You'll find 15 point defects in crystals that contain nitrogen listed below together with their change in volume per atom, density of states near the Fermi level and distance to the site's neighbours, each calculated with PBEsol using VASP.

<table>
<tr><th>crystal</th><th>crystal structure</th><th>defect</th><th>change in volume (%)</th><th>DOS within 0.4 eV of the Fermi level (states/eV per atom)</th><th>mean distance to neighbours (Å)</th></tr>
<tr><td>ZrTiN2</td><td>P2/m</td><td>25% Hf</td><td>-0.396</td><td>0.376</td><td>2.237</td></tr>
<tr><td>TiN</td><td>rock salt</td><td>6.25% Nb</td><td>0.866</td><td>0.393</td><td>2.150</td></tr>
<tr><td>Ti2CN</td><td>R-3m</td><td>14.3% P</td><td>4.071</td><td>0.322</td><td>2.300</td></tr>
<tr><td>Zr3Hf2CN4</td><td>R-3m</td><td>11.1% Ta</td><td>-0.895</td><td>0.302</td><td>2.232</td></tr>
<tr><td>In3As2N</td><td>P3m1</td><td>S-doped, cell of 24 atoms</td><td>4.764</td><td>0.122</td><td>2.730</td></tr>
<tr><td>TaMoN</td><td>P4/nmm</td><td>O-doped, cell of 24 atoms</td><td>0.220</td><td>0.292</td><td>2.249</td></tr>
<tr><td>Ti4NbC2N3</td><td>R3m</td><td>8.33% O</td><td>0.202</td><td>0.365</td><td>2.202</td></tr>
<tr><td>Hf2CN</td><td>C2/m</td><td>Ta-doped, cell of 32 atoms</td><td>-0.632</td><td>0.231</td><td>2.246</td></tr>
<tr><td>Zr2HfN3</td><td>Immm</td><td>16.7% O</td><td>0.185</td><td>0.341</td><td>2.333</td></tr>
<tr><td>ZrN</td><td>Cmcm</td><td>12.5% C, −1.5% biaxial strain in the (11-20) plane</td><td>0.578</td><td>0.249</td><td>2.265</td></tr>
<tr><td>ZrHf5N6</td><td>P-6m2</td><td>5.56% B</td><td>1.075</td><td>0.248</td><td>2.283</td></tr>
<tr><td>Ta5NbN6</td><td>P-62m</td><td>5.56% C</td><td>0.275</td><td>0.094</td><td>2.130</td></tr>
<tr><td>Zr2N</td><td>rutile</td><td>12.5% O</td><td>-0.166</td><td>0.511</td><td>2.268</td></tr>
<tr><td>FeN</td><td>I-4m2</td><td>6.25% Se, +2.4% biaxial strain in the (001) plane</td><td>2.770</td><td>0.658</td><td>2.258</td></tr>
<tr><td>HfWN2</td><td>P-6m2</td><td>O-doped, cell of 36 atoms</td><td>0.295</td><td>0.403</td><td>2.286</td></tr>
</table>

The density of states near the Fermi level ranges from 0.094 states/eV per atom for Ta5NbN6 with 5.56% C up to 0.658 states/eV per atom for FeN with 6.25% Se. There is no obvious link between the density of states near the Fermi level and the change in volume per atom here.